**Computed lattice parameter c and density of crystals with the wurtzite structure**

Covered here: 13 crystals with the wurtzite structure, each with its lattice parameter c and density as calculated by MS2 in GPAW.

```
crystal   c (Å)  density (g/cm³)
LiBr     6.6800              2.9
SiC      5.0571              3.2
AlN      4.9905              3.3
MgSe     6.8120              3.3
BN       4.1975              3.5
GaP      6.3797              4.0
SiSn     6.9748              4.5
CdS      6.7551              4.7
GaAs     6.6036              5.2
GaSb     7.0900              5.6
ZnO      5.2263              5.7
GaN      5.2448              5.9
CdO      5.6130              6.6
```

CdO has the highest density in the table, at 6.6 g/cm³, and LiBr the lowest, at 2.9 g/cm³. Comparing lattice parameter c with density across the entries reveals no clear pattern.